The table below gives the defect formation energy, gap between filled and empty levels and maximum shift of a host atom of 8 point defects in crystals that contain zinc. All values were calculated with PBE in VASP 6.6.1.

| crystal | crystal structure | defect | defect formation energy (eV) | gap between filled and empty levels (eV) | max. shift of a host atom (Å) |
|---|---|---|---|---|---|
| MgZnO2 | P3m1 | Mg-on-Zn antisite, cell of 36 atoms | −2.4 | 1.89 | 0.039 |
| MgZnSe2 | R-3m | Mg-on-Zn antisite, cell of 28 atoms | −1.7 | 0.50 | 0.038 |
| Sc2ZnS4 | spinel | Sc interstitial, cell of 29 atoms | −1.0 | 0.00 | 0.370 |
| MgZnCd2O4 | Pm | Zn-on-Cd antisite (site 2 of 2), cell of 32 atoms | −0.8 | 0.59 | 0.216 |
| ZnHgS2 | P3m1 | Hg-on-Zn antisite (site 2 of 3), cell of 36 atoms | 1.2 | 0.17 | 0.225 |
| ZnCdSeS | Cm | Zn interstitial, cell of 37 atoms | 1.9 | 0.14 | 0.117 |
| MgZn5O6 | P3m1 | Zn interstitial, cell of 37 atoms | 3.4 | 0.00 | 0.719 |
| ZnTe | zinc blende | Zn-on-Te antisite, cell of 32 atoms | 4.5 | 0.00 | 0.081 |

The highest defect formation energy in the table belongs to the Zn-on-Te antisite in ZnTe, at 4.5 eV. The lowest belongs to the Mg-on-Zn antisite in MgZnO2, at −2.4 eV. As a rule, the gap between filled and empty levels is smaller where the defect formation energy is higher, though the rule is not strict. The tendency does not hold for the Hg-on-Zn antisite in ZnHgS2 and the Sc interstitial in Sc2ZnS4. With 1.2 eV against −1.0 eV, the Hg-on-Zn antisite in ZnHgS2 has the higher defect formation energy, but with 0.17 eV against 0.00 eV, its gap between filled and empty levels is larger. The defect energies refer to neutral defects, with atoms exchanged with the pure elements.